Table of minimum direct gaps for crystals of space group R3m

The minimum direct gaps given here for 11 crystals of space group R3m are results of optB88-vdW calculations carried out with SIESTA. The calculations were based on structures previously relaxed with PBEsol. The mean atomic mass column follows directly from the formula, not from the calculations. The calculations do not indicate whether each crystal can be made, and some of those listed exist only on paper.

| crystal | mean atomic mass (u) | minimum direct gap (eV) |
|---|---|---|
| LiInH2F2 | 27 | 2.827 |
| ScAlMgO4 | 23 | 4.587 |
| Ga4As3P | 67 | 0.654 |
| MgGa3InCdO8 | 42 | 1.986 |
| Al4As3P | 45 | 2.235 |
| AlIn3N4 | 53 | 0.276 |
| Zn3CdO4 | 47 | 0.247 |
| Ge2SiN4 | 33 | 1.903 |
| TlBiTeSe | 155 | 0.290 |
| ZrSiC2 | 36 | 1.013 |
| GeTe | 100 | 0.519 |

The minimum direct gap mostly decreases as the mean atomic mass increases. This does not hold for GeTe and Zn3CdO4. The mean atomic mass of GeTe is higher, 100 u against 47 u, while its minimum direct gap is larger, 0.519 eV against 0.247 eV.